Using SevenNet at the SevenNet-l3i5+D3(BJ) level, we calculated the outward shift of the neighbours, maximum shift of a host atom and defect formation energy of 8 zinc vacancies. The results are tabulated below.

\begin{tabular}{lrrrrr}
\hline
crystal & crystal structure & defect & mean outward shift of neighbours (Å) & max. shift of a host atom (Å) & defect formation energy (eV) \\
\hline
MgZnO2 & P-4m2 & Zn vacancy, cell of 31 atoms & 0.19 & 0.2 & 5.86 \\
ScZnInO4 & R3m & Zn vacancy, cell of 27 atoms & 0.19 & 0.2 & 5.44 \\
MgZn4O5 & Cm & Zn vacancy (site 3 of 4), cell of 29 atoms & 0.18 & 0.2 & 5.65 \\
ZnGa2O4 & spinel & Zn vacancy, cell of 27 atoms & 0.09 & 0.1 & 6.63 \\
Mg3ZnS3O & Amm2 & Zn vacancy, cell of 31 atoms & -0.02 & 0.2 & 2.89 \\
ZnSiN2 & P3m1 & Zn vacancy, cell of 35 atoms & -0.06 & 0.1 & 3.57 \\
Zn3HgS4 & P-4m2 & Zn vacancy (site 1 of 2), +1.2\% biaxial strain in the (001) plane, cell of 31 atoms & -0.18 & 0.2 & 3.28 \\
Zn4Hg2SeS5 & R3m & Zn vacancy (site 1 of 4), cell of 35 atoms & -0.29 & 0.3 & 2.53 \\
\hline
\end{tabular}

The mean outward shift of the neighbours is 0.13 Å among the 5 crystals that contain oxygen and -0.18 Å among the rest. There is a broad tendency for a larger outward shift of the neighbours to go with a higher defect formation energy. The Zn vacancy in ScZnInO4 and the Zn vacancy in ZnGa2O4 go against this tendency. The Zn vacancy in ScZnInO4 has the larger outward shift of the neighbours (0.19 Å against 0.09 Å), yet its defect formation energy is lower (5.44 eV against 6.63 eV). Each defect is neutral, and its energy assumes that atoms are exchanged with the pure elements.